### A comparison of change in volume per atom and substitution energy among selenium-doped crystals that contain antimony

The entries of the following table give the change in volume per atom and substitution energy of 7 selenium-doped crystals that contain antimony, as computed with r2SCAN in VASP.

| crystal | crystal structure | defect | change in volume (%) | substitution energy (eV) |
|---|---|---|---|---|
| Ga3Sb2As | I-4m2 | Se-doped, cell of 30 atoms | 1.4 | 0.307 |
| Al3SbAsP | P3m1 | Se-doped, cell of 24 atoms | 1.2 | 0.612 |
| In2SbAs | R3m | Se-doped, cell of 28 atoms | −0.2 | −0.415 |
| Al2GaSb3 | I-4m2 | Se-doped, cell of 30 atoms | −0.8 | 0.124 |
| Al5InSb6 | Pm | Se-doped, cell of 24 atoms | −1.0 | 0.213 |
| AlInSbN | R3m | Se-doped, cell of 28 atoms | −1.0 | −1.769 |
| SrHfSb2 | R-3m | Se-doped, cell of 28 atoms | −1.4 | −1.361 |

Of the crystals listed, Se-doped Ga3Sb2As has the largest change in volume per atom (1.4 %), while the smallest change in volume per atom belongs to Se-doped SrHfSb2 (−1.4 %). Sorting the crystals by substitution energy reveals a general tendency for the change in volume per atom to be larger where the substitution energy is higher. Comparing Se-doped Al5InSb6 with Se-doped In2SbAs shows a departure from the tendency: Se-doped Al5InSb6 has the higher substitution energy (0.213 eV versus −0.415 eV) but the smaller change in volume per atom (−1.0 % versus −0.2 %).

Only neutral defects are treated, and their energies are taken relative to the pure elements with which atoms are exchanged.